For 13 point defects in crystals that contain antimony, maximum shift of a host atom and defect formation energy were calculated with SevenNet 0.13.0 at the SevenNet-l3i5 level, and the results are collected below.

```
crystal       crystal structure                                               defect  max. shift of a host atom (Å)  defect formation energy (eV)
Al2GaSb3                   P3m1                         Ga vacancy, cell of 23 atoms                           0.23                         1.142
Li6SbAsO8                    P2           Li vacancy (site 3 of 6), cell of 31 atoms                           0.10                         4.077
In4Sb3As                  P-4m2           Sb vacancy (site 1 of 2), cell of 31 atoms                           0.85                         1.544
RuSb2                      Pnnm                         Ru vacancy, cell of 23 atoms                           0.13                         0.963
In3Sb2As                  I-4m2                    Sb interstitial, cell of 31 atoms                           1.61                         1.810
GaIn5SbAs5                 P3m1           In vacancy (site 1 of 5), cell of 47 atoms                           0.33                         1.545
Al2In4Sb3As3                 Cm           As vacancy (site 2 of 3), cell of 23 atoms                           1.01                         2.311
Al3In2Sb4As                 R3m    Sb-on-Al antisite (site 2 of 3), cell of 30 atoms                           0.58                         1.361
BaSb2O6                   P-31m                         Sb vacancy, cell of 26 atoms                           0.23                        12.761
ScPd6Sb                  P4/mmm                     O interstitial, cell of 33 atoms                           0.22                        −0.275
B2SbAs                      R3m  B vacancy (next to 1 As and 3 Sb), cell of 31 atoms                           0.09                         0.426
SrCuSb                 P6_3/mmc                         Sb vacancy, cell of 23 atoms                           0.07                         2.566
Al2SbAs                    P3m1                    As interstitial, cell of 37 atoms                           1.33                         1.504
```

Among these crystals, the Sb interstitial in In3Sb2As has the largest maximum shift of a host atom (1.61 Å) and the Sb vacancy in SrCuSb the smallest (0.07 Å). No clear connection between maximum shift of a host atom and defect formation energy appears in these results. In these results, defects are neutral and energies refer to atoms exchanged with the pure elements.